Data set on crystals that contain chlorine: elastic constant C12 and Young's modulus

In the table, 12 crystals that contain chlorine are listed together with their elastic constant C12 and Young's modulus, obtained from SevenNet-l3i5+D3(BJ) calculations performed in SevenNet. No statement on the synthesis of these crystals is implied by the calculations, and a number of them are hypothetical.

```
crystal     structure  C12 (GPa)  Young's modulus (GPa)
BaGaBCl2O3     P6_3/m       63.6                     50
KCdCClO3        P-6m2       56.6                     47
Li3AgCl4         R-3m       20.3                     35
Zn2PCl           P3m1       45.1                     29
CsRbCl2        P4/mmm       15.3                     26
Cs3MgCl5       I4/mcm        8.4                     19
Rb3Cr2Cl9    P6_3/mmc       12.0                     19
CdGeCl6            R3       19.0                     18
Rb3Mo2Cl9    P6_3/mmc       13.5                     17
Cs2GeI3Cl3        R3m       11.2                     13
Cs2SnI3Cl3        R3m        9.2                     13
Cs2PbI3Cl3        R3m       10.9                     11
```

The lowest elastic constant C12 was calculated for Cs3MgCl5, 8.4 GPa, whereas BaGaBCl2O3 reaches the highest elastic constant C12 in the set, 63.6 GPa. The Young's moduli roughly follow the elastic constants C12, with the higher Young's moduli found mostly among the crystals of higher elastic constant C12. A counterexample is Cs2GeI3Cl3, whose elastic constant C12 (11.2 GPa) is higher than that of Cs3MgCl5 (8.4 GPa) but whose Young's modulus (13 GPa) is lower than the value for Cs3MgCl5 (19 GPa). A mean elastic constant C12 of 11.0 GPa is obtained for the 5 crystals that contain caesium, compared with 32.9 GPa for the others. No steady trend of the elastic constant C12 is observed on going down the group in Cs2GeI3Cl3 11.2 GPa, Cs2SnI3Cl3 9.2 GPa, Cs2PbI3Cl3 10.9 GPa.